For this exercise we computed the band gap and effective electron mass of 8 crystals that contain tantalum with PBE, using CP2K, and collected the results in the following table. Unlike the other columns, the mean atomic mass was not calculated but simply follows from the formula of each crystal.

| crystal | structure | band gap (eV) | electron mass (mₑ) | mean atomic mass (u) |
|---|---|---|---|---|
| TaAsP4O10 | Pc | 1.92 | 1.7 | 34 |
| TaNbAl2O8 | I-4 | 2.97 | 3.0 | 38 |
| Ca2ScTaO6 | Pmm2 | 2.91 | 1.1 | 40 |
| TaNbO5 | Pmm2 | 2.04 | 0.7 | 51 |
| LuTaO4 | R-3m | 2.69 | 0.8 | 70 |
| TaInPb2O6 | P4/mmm | 1.64 | 0.5 | 81 |
| YTaPb2S6 | C2/m | 0.71 | 0.5 | 88 |
| LuScTa2Se8 | Cm | 0.67 | 0.5 | 101 |

Crystals with a larger effective electron mass tend to have a larger band gap as well. You can see an exception in TaAsP4O10 and LuTaO4: TaAsP4O10 has the larger effective electron mass of the two, 1.7 mₑ compared with 0.8 mₑ, and still its band gap (1.92 eV) is smaller than that of LuTaO4 (2.69 eV). The calculations cannot tell us whether each of these crystals can be made, and a few of them exist only on paper.